### Formation energy, longitudinal speed of sound and shear modulus calculated for crystals of space group R3m that contain selenium

For 10 crystals of space group R3m that contain selenium we calculated the formation energy, longitudinal speed of sound and shear modulus with PBE, using VASP. The results are collected in the table below.

```
crystal     formation energy (eV/atom)  longitudinal speed of sound (km/s)  shear modulus (GPa)
ZnCd3Te3Se                       −0.49                                3.31                   15
NbCu3SeS3                        −0.60                                4.00                   24
Cd2TeSe                          −0.52                                3.26                   14
TaCu3SeS3                        −0.60                                3.67                   24
NaAsSeS                          −0.52                                4.50                   26
VCu3Se3S                         −0.53                                3.67                   22
Zn4Te3Se                         −0.51                                3.80                   24
NaSbSeS                          −0.64                                4.05                   23
MgCdSe2                          −0.93                                3.90                   16
NaBiSeS                          −0.74                                3.49                   22
```

NaAsSeS shows the highest longitudinal speed of sound (4.50 km/s) and Cd2TeSe the lowest (3.26 km/s). In general, the shear modulus tends to be higher where the longitudinal speed of sound is higher. This tendency is not without exceptions. MgCdSe2 has a higher longitudinal speed of sound than TaCu3SeS3 (3.90 km/s against 3.67 km/s), yet its shear modulus is lower (16 GPa against 24 GPa). NaSbSeS and Zn4Te3Se likewise run against the trend, since NaSbSeS has the higher longitudinal speed of sound (4.05 km/s against 3.80 km/s) but a lower shear modulus (23 GPa against 24 GPa). The 3 crystals that contain tellurium have a mean longitudinal speed of sound of 3.46 km/s, compared with 3.90 km/s for the remainder.